### Calculated longitudinal speed of sound, elastic constant C12 and basal-plane thermal expansion coefficient at 300 K of crystals that contain vanadium

Calculations with PET-OMAD-S in UPET gave the longitudinal speed of sound, elastic constant C12 and basal-plane thermal expansion coefficient at 300 K of 7 crystals that contain vanadium, which are listed here.

| crystal | longitudinal speed of sound (km/s) | C12 (GPa) | basal-plane thermal expansion coefficient at 300 K (×10⁻⁶/K) |
|---|---|---|---|
| VN (WC type) | 10.05 | 123 | 4.57 |
| VMoC2 (P-3m1) | 9.07 | 147 | 7.94 |
| VAl3 (I4/mmm) | 7.90 | 93 | 13.40 |
| VWSi4 (P4/mmm) | 7.32 | 135 | 7.88 |
| VWN2 (P-6m2) | 7.12 | 191 | 4.59 |
| Ta2VN3 (P-6m2) | 6.87 | 168 | 5.32 |
| VPt (P4/mmm) | 5.57 | 79 | 7.18 |

The longitudinal speed of sound and the basal-plane thermal expansion coefficient at 300 K show no clear relation in this table. Of the crystals listed, VN has the highest longitudinal speed of sound (10.05 km/s) and VPt the lowest longitudinal speed of sound (5.57 km/s).